# Longitudinal speed of sound and volume per atom of crystals of space group P-4m2 from calculation

Below are 10 crystals of space group P-4m2. Their longitudinal speed of sound and volume per atom come from PET-MAD-S 1.6 calculations carried out in UPET.

| crystal | longitudinal speed of sound (km/s) | volume per atom (Å³) |
|---|---|---|
| Ba2Hf2H3N3 | 5.08 | 14.9 |
| Mg4Te3S | 4.09 | 30.6 |
| Zr2GaSb3 | 4.49 | 22.7 |
| TiSnC2 | 6.48 | 14.6 |
| Al3Ga3Ag2 | 3.94 | 16.5 |
| Li2Zn2SbP | 4.84 | 18.2 |
| Hg6Te5S | 2.74 | 33.8 |
| Nb5VSn2 | 4.92 | 18.1 |
| In3AgSb2Te2 | 3.29 | 34.5 |
| GaInSb2 | 3.70 | 31.9 |

- Crystals with a higher longitudinal speed of sound mostly have a smaller volume per atom.
- For Zr2GaSb3 and Al3Ga3Ag2, the longitudinal speed of sound is 4.49 km/s and 3.94 km/s, and the volume per atom is 22.7 Å³ and 16.5 Å³. Here the crystal with the higher longitudinal speed of sound has the larger volume per atom, against the tendency.
- Of the crystals listed, 3 contain tellurium. Their mean volume per atom is 33.0 Å³, compared with 19.6 Å³ for the others.